**Point defects in crystals that contain nitrogen: maximum atomic spin moment and gap between filled and empty levels**

For 9 point defects in crystals that contain nitrogen we calculated maximum atomic spin moment and gap between filled and empty levels with HSEsol, using the unnamed code, and collected the results in the table. These calculations start from structures that had already been relaxed with PBE.

```
crystal,crystal structure,defect,max. spin moment of an atom (μB),gap between filled and empty levels (eV)
Y2Sc3InN6,Pm,"N vacancy (site 6 of 6), cell of 35 atoms",0.065,0.3
AlN,wurtzite,"H interstitial, cell of 37 atoms",0.472,1.4
Al3Ga2InN6,P1,"Fe-doped, cell of 36 atoms",3.764,3.1
YInN2,Imm2,"Cd-doped, cell of 32 atoms",0.155,0.1
Ge3N4,P6_3/m,"Ge vacancy, cell of 41 atoms",0.638,1.6
Ca2Mg4AsN3,Cm,"As vacancy, cell of 49 atoms",0.041,0.3
ScIn2N3,Cmc2_1,"In vacancy (site 1 of 2), cell of 23 atoms",0.707,0.8
Zn2GeSnN4,Pc,"Zn vacancy (site 2 of 2), cell of 31 atoms",0.497,0.2
Sn3N4,P6_3/m,"C-doped, cell of 28 atoms",0.547,1.2
```

- Fe-doped Al3Ga2InN6 tops the table in gap between filled and empty levels with 3.1 eV, while Cd-doped YInN2 comes last with 0.1 eV.
- In most pairs, the crystal with the larger maximum atomic spin moment also has the larger gap between filled and empty levels.
- An exception appears with Cd-doped YInN2 (maximum atomic spin moment 0.155 μB, gap between filled and empty levels 0.1 eV) and the As vacancy in Ca2Mg4AsN3 (maximum atomic spin moment 0.041 μB, gap between filled and empty levels 0.3 eV): the crystal with the larger maximum atomic spin moment, Cd-doped YInN2, has the smaller gap between filled and empty levels.